Crystals that contain indium: computed mean nearest-neighbour distance and density

The following table holds the mean nearest-neighbour distance and density of 9 crystals that contain indium. All values come from calculations with r2SCANh in the unnamed code.

\begin{tabular}{lrrr}
\hline
crystal & structure & mean nearest-neighbour distance (Å) & density (g/cm³) \\
\hline
ScGa2InS6 & Imm2 & 2.3972 & 3.812 \\
ScGa2InSe6 & Imm2 & 2.5299 & 5.133 \\
AlInTe2 & I4/mcm & 2.8209 & 5.283 \\
AlGaIn2Te4 & I-42m & 2.8249 & 5.597 \\
ScGa2InO6 & Imm2 & 1.9708 & 5.873 \\
GaInTe2 & I4/mcm & 2.8312 & 5.915 \\
InTe & I4/mcm & 3.0152 & 6.055 \\
InSb2BrO4 & P4/mmm & 2.3160 & 6.646 \\
InBi2BrO4 & P4/mmm & 2.3800 & 8.388 \\
\hline
\end{tabular}

The density does not follow the mean nearest-neighbour distance in any clear way across these crystals. Going down the group in the series ScGa2InO6 5.873 g/cm³, ScGa2InS6 3.812 g/cm³, ScGa2InSe6 5.133 g/cm³, we see no steady trend in the density. Among the crystals, InBi2BrO4 reaches the highest density with 8.388 g/cm³, while ScGa2InS6 shows the lowest density with 3.812 g/cm³.